Computed volume per atom and density for crystals of space group I4/mmm

Here are the volume per atom and density I calculated for 14 crystals of space group I4/mmm, using SevenNet-l3i5 as implemented in SevenNet. The mean atomic mass follows from the formula of each crystal and is not one of the calculated results.

```
crystal   mean atomic mass (u)  volume per atom (Å³)  density (g/cm³)
Al4CuMo                  44.57                  17.8              4.1
Ba4As2O                 102.17                  34.0              5.0
Ba4Sb2O                 115.55                  37.5              5.1
CsAuI3                  142.12                  44.4              5.3
Sr3Sn2O7                 51.02                  14.7              5.7
YAg2P2                   73.32                  19.0              6.4
La2TeO2                  87.48                  22.6              6.4
ZrCo2Si2                 53.05                  13.6              6.5
AgTe2Se                 110.51                  26.6              6.9
LaRh2B2C                 63.06                  13.2              8.0
Cu                       63.55                  11.9              8.9
Ni                       58.69                  10.9              9.0
MnCo5Pt2                 92.47                  12.4             12.4
Cu2Pt                   107.39                  13.2             13.5
```

Cu2Pt comes out with the highest density in the table (13.5 g/cm³), and Al4CuMo with the lowest density (4.1 g/cm³). The density tends to move opposite to the volume per atom, in the sense that crystals whose volume per atom is larger mostly have a lower density. An example that does not follow the pattern is AgTe2Se, whose volume per atom of 26.6 Å³ exceeds the 14.7 Å³ of Sr3Sn2O7, while the density of AgTe2Se (6.9 g/cm³) is higher than that of Sr3Sn2O7 (5.7 g/cm³). Although the atoms of AgTe2Se take up more room than those of Sr3Sn2O7, AgTe2Se is still denser. The reason is the mean atomic mass: 110.51 u for AgTe2Se against 51.02 u for Sr3Sn2O7. Density is mean atomic mass over volume per atom, so the heavier atoms more than make up for the larger volume. The 4 crystals that contain oxygen have a mean density of 5.5 g/cm³, while the others average 8.1 g/cm³.